# Crystals of two elements and their mean nearest-neighbour distance and density

Here we collect the mean nearest-neighbour distance and density of 11 crystals of two elements. The values come from calculations with MACE-MPA-0, run in MACE 0.3.16. The mean atomic mass is not a calculated result. It follows from the formula.

| crystal | structure | mean atomic mass (u) | mean nearest-neighbour distance (Å) | density (g/cm³) |
|---|---|---|---|---|
| Mg3Sn | Cu3Au type | 47.9 | 3.1676 | 3.5 |
| AuBr | rock salt | 138.4 | 2.9159 | 9.3 |
| BaI2 | Pnma | 130.4 | 3.5438 | 4.9 |
| Ta5Nb | P-3m1 | 166.3 | 2.8645 | 15.1 |
| RhSb3 | Im-3 | 117.0 | 2.6435 | 7.6 |
| IrRu | CsCl type | 146.6 | 2.6861 | 16.3 |
| ZnP4 | P4_12_12 | 37.9 | 2.2614 | 3.4 |
| Cu3Pd | P4/mmm | 74.3 | 2.6318 | 9.5 |
| TiSe2 | rutile | 68.6 | 2.5029 | 4.9 |
| PdPt | Imm2 | 150.8 | 2.7888 | 16.2 |
| Zr2N | Pnnm | 65.5 | 2.2790 | 6.7 |

Of all crystals here, IrRu has the highest density, with 16.3 g/cm³. At the other end is ZnP4, with 3.4 g/cm³. There is a trend between the density and the mean atomic mass. Crystals with a higher density mostly show a higher mean atomic mass. An exception is IrRu. Its density of 16.3 g/cm³ is higher than the 15.1 g/cm³ of Ta5Nb. Its mean atomic mass of 146.6 u is lower than the 166.3 u of Ta5Nb. Ta5Nb has heavier atoms, yet it is less dense than IrRu. Its atoms take up more room, at 18.29 Å³ against 14.92 Å³. That accounts for the difference. Cu3Pd likewise goes against the tendency when set beside BaI2. Its density of 9.5 g/cm³ exceeds the 4.9 g/cm³ of BaI2. However, the mean atomic mass of Cu3Pd is lower: 74.3 u, against 130.4 u for BaI2. The volume per atom of BaI2 is 44.30 Å³, against 12.92 Å³ for Cu3Pd. This explains why BaI2 is the less dense of the two, even with its heavier atoms.